Using PW91 as implemented in VASP 6.6.1, we computed the mean nearest-neighbour distance and minimum optical phonon frequency of 10 crystals of two elements. The table below summarizes these values.

```
crystal	structure	mean nearest-neighbour distance (Å)	min. optical phonon at Γ (cm⁻¹)
BN	wurtzite	1.57	473.69
LaC2	I4/mmm	1.74	273.22
LaB2	I4/mmm	1.93	141.75
GaN	wurtzite	1.97	136.70
SnO2	rutile	2.09	108.63
SiGe	Pmma	2.41	99.17
GeSn3	P-4m2	2.76	42.17
InAs	wurtzite	2.68	38.09
Bi5Sb3	R3m	3.05	27.56
CaCl2	Pnnm	2.76	25.55
```

Among these crystals, BN has the highest minimum optical phonon frequency at 473.69 cm⁻¹, while CaCl2 has the lowest at 25.55 cm⁻¹. The mean nearest-neighbour distance and the minimum optical phonon frequency largely run against each other, so a larger mean nearest-neighbour distance mostly comes with a lower minimum optical phonon frequency. An exception is GeSn3: its mean nearest-neighbour distance is larger than that of InAs (2.76 Å against 2.68 Å), yet its minimum optical phonon frequency is higher (42.17 cm⁻¹ against 38.09 cm⁻¹).